Using UPET 0.3.1 with PET-OMat-S, I calculated the elastic constant C11, Young's modulus, mean nearest-neighbour distance and density of 14 crystals of space group I-4m2, and these are the values.

```
crystal	C11 (GPa)	Young's modulus (GPa)	mean nearest-neighbour distance (Å)	density (g/cm³)
ZrSi2C3	355.9	161.9	1.9643	4.1
Al2InB5N8	412.5	331.2	1.6605	4.2
AlB2Sb2P	126.6	104.4	2.2492	4.7
In5SbP4	93.3	67.9	2.6192	4.8
Cd5Te2S3	71.0	41.6	2.6697	5.1
Ge4C	157.7	134.2	2.2676	5.4
NbAl2Ni	186.4	124.2	2.7010	5.8
BaCoCuAs2	115.4	71.9	2.6054	6.5
YScIn2N4	251.5	232.8	2.2860	6.6
KMnIrAs2	72.0	51.0	2.6533	6.7
Ga2InBi3	57.4	39.9	2.8387	6.8
VMoC	469.7	270.3	2.0050	7.3
Ni2AuPd	183.7	91.4	2.6582	12.7
CoNiPt2	244.1	206.0	2.6445	15.7
```

Al2InB5N8 has the highest Young's modulus in the table (331.2 GPa), and Ga2InBi3 has the lowest Young's modulus (39.9 GPa). Most crystals with a higher elastic constant C11 also have a higher Young's modulus. One exception is ZrSi2C3: its elastic constant C11 is higher than that of YScIn2N4 (355.9 GPa against 251.5 GPa), yet its Young's modulus is lower (161.9 GPa against 232.8 GPa).